# Point defects in crystals that contain germanium and their maximum shift of a host atom and outward shift of the neighbours

Calculations with Tersoff in LAMMPS 22 Jul 2025 provided the maximum shift of a host atom and outward shift of the neighbours for the 14 point defects in crystals that contain germanium in the following table.

| crystal | crystal structure | defect | max. shift of a host atom (Å) | mean outward shift of neighbours (Å) |
|---|---|---|---|---|
| Si3Ge | P3m1 | Si vacancy (site 4 of 9), cell of 47 atoms | 2.550 | -0.63 |
| Si3Ge13 | Cm | Ge vacancy (site 12 of 13), cell of 31 atoms | 2.532 | -0.64 |
| Si3Ge2 | R-3m | Si vacancy (site 2 of 3), cell of 29 atoms | 2.434 | -0.59 |
| Si5Ge2 | R3m | Si vacancy (site 6 of 10), cell of 41 atoms | 1.160 | -0.47 |
| Si13Ge | R3m | Si vacancy (site 6 of 13), cell of 41 atoms | 1.154 | -0.46 |
| Si6Ge | R3m | Ge vacancy (site 1 of 2), cell of 41 atoms | 0.627 | -0.15 |
| Si5Ge3 | P-43m | Si vacancy (next to 3 Ge and 1 Si), cell of 31 atoms | 0.264 | 0.17 |
| Si9Ge5 | C2 | Si vacancy (site 2 of 5), cell of 27 atoms | 0.262 | 0.20 |
| Si4Ge | Imma | Si vacancy (site 2 of 4), cell of 29 atoms | 0.232 | 0.18 |
| SiGe11 | Cm | Ge vacancy (site 7 of 11), cell of 23 atoms | 0.116 | 0.09 |
| Si3Ge5 | P3m1 | Ge-on-Si antisite (site 3 of 3), cell of 32 atoms | 0.037 | 0.03 |
| SiGe | Pm | Si-on-Ge antisite (site 1 of 4), cell of 32 atoms | 0.036 | -0.03 |
| SiGe7 | Cm | Ge-on-Si antisite, cell of 32 atoms | 0.035 | 0.03 |
| SiGe3 | P3m1 | Si-on-Ge antisite (site 3 of 9), cell of 36 atoms | 0.033 | -0.03 |

For maximum shift of a host atom, the extremes are the Si vacancy in Si3Ge with 2.550 Å and the Si-on-Ge antisite in SiGe3 with 0.033 Å. In general, a larger maximum shift of a host atom goes with a smaller outward shift of the neighbours in this table, though not in every case. This does not hold for the Si vacancy in Si9Ge5 and the Si-on-Ge antisite in SiGe3. The maximum shift of a host atom of the Si vacancy in Si9Ge5 is larger (0.262 Å against 0.033 Å), while its outward shift of the neighbours is larger (0.20 Å against -0.03 Å).